# Density and volume per atom across a set of crystals of two elements

These 9 crystals of two elements are listed with their density and volume per atom, which we calculated with revPBE+D3(BJ) in VASP 6.6.1. No calculation is needed for the mean atomic mass, since the formula fixes it.

```
crystal	structure	density (g/cm³)	volume per atom (Å³)	mean atomic mass (u)
PbS	WC type	7.6	25.97	120
NbTe	WC type	9.0	20.36	110
WC	rock salt	15.9	10.22	98
AlSn	WC type	5.1	23.88	73
AlNi3	Cu3Au type	7.8	10.77	51
MoSi2	P6_222	6.6	12.79	51
CuO	C2/c	6.1	10.87	40
SiO	CsCl type	3.4	10.71	22
MgB2	P6/mmm	2.8	9.13	15
```

A higher density usually comes with a higher mean atomic mass here, with some exceptions. The trend fails for WC and PbS. WC leads in density, 15.9 g/cm³ to 7.6 g/cm³, and yet its mean atomic mass of 98 u is lower than the 120 u of PbS.

Why is PbS less dense than WC when its atoms are heavier? Density is mean atomic mass over volume per atom. The volume per atom of PbS is 25.97 Å³, against 10.22 Å³ for WC, and that more than cancels the extra mass. The density spans from MgB2, at 2.8 g/cm³, to WC, at 15.9 g/cm³.